Calculations with r2SCAN in VASP gave density of states near the Fermi level, degree of spin polarisation near the Fermi level and maximum atomic spin moment for 6 crystals of three elements, as tabulated below. Crystal structures were relaxed beforehand with PBEsol.

```json
[
  {"crystal": "NdAuSn", "structure": "P6_3mc", "DOS within 0.2 eV of the Fermi level (states/eV per atom)": 1.781, "degree of spin polarisation (%)": 81.07, "max. spin moment of an atom (μB)": 2.996},
  {"crystal": "Co4WMo", "structure": "F-43m", "DOS within 0.2 eV of the Fermi level (states/eV per atom)": 1.002, "degree of spin polarisation (%)": 9.81, "max. spin moment of an atom (μB)": 1.692},
  {"crystal": "Mn3AlC", "structure": "Pm-3m", "DOS within 0.2 eV of the Fermi level (states/eV per atom)": 0.719, "degree of spin polarisation (%)": 53.13, "max. spin moment of an atom (μB)": 2.264},
  {"crystal": "Fe3CoPt3", "structure": "Cm", "DOS within 0.2 eV of the Fermi level (states/eV per atom)": 0.702, "degree of spin polarisation (%)": 60.26, "max. spin moment of an atom (μB)": 3.099},
  {"crystal": "Fe4Co4N", "structure": "I4/mmm", "DOS within 0.2 eV of the Fermi level (states/eV per atom)": 0.479, "degree of spin polarisation (%)": 38.71, "max. spin moment of an atom (μB)": 2.845},
  {"crystal": "CoNiCu4", "structure": "R-3m", "DOS within 0.2 eV of the Fermi level (states/eV per atom)": 0.478, "degree of spin polarisation (%)": 9.74, "max. spin moment of an atom (μB)": 1.924}
]
```

Maximum atomic spin moment and degree of spin polarisation near the Fermi level tend to rise together: where maximum atomic spin moment is larger, degree of spin polarisation near the Fermi level is usually higher. An exception: Fe3CoPt3 has a maximum atomic spin moment of 3.099 μB against 2.996 μB for NdAuSn, so the larger value, but a degree of spin polarisation near the Fermi level of 60.26 % against 81.07 %, which is lower. Maximum atomic spin moment is largest for Fe3CoPt3 (3.099 μB) and smallest for Co4WMo (1.692 μB).